### Calculated lattice parameter b and lattice parameter a of crystals of space group P1 that contain chlorine

Below are the lattice parameter b and lattice parameter a of 10 crystals of space group P1 that contain chlorine, as calculated using PBE+D3(BJ) in VASP.

```
crystal       b (Å)  a (Å)
Mg2Zn2Br3Cl5   7.29   6.37
Zr2Br7Cl       6.63   6.46
ZrBr3Cl        6.62   6.46
ZrHfBr6Cl2     6.61   6.45
YTaBr7Cl       6.55   6.50
Zr2Br5Cl3      6.50   6.37
Zr2Br3Cl5      6.49   6.31
ZrHfBr3Cl5     6.49   6.29
YTaBr2Cl6      6.36   6.33
HfTiBrCl7      6.32   6.14
```

At the top of the range for lattice parameter b is Mg2Zn2Br3Cl5, with 7.29 Å. At the bottom is HfTiBrCl7, with 6.32 Å. Crystals whose lattice parameter a is larger mostly show a larger lattice parameter b as well. This does not hold for every pair. YTaBr7Cl has the larger lattice parameter a (6.50 Å against 6.37 Å for Mg2Zn2Br3Cl5), yet its lattice parameter b is smaller: 6.55 Å against 7.29 Å.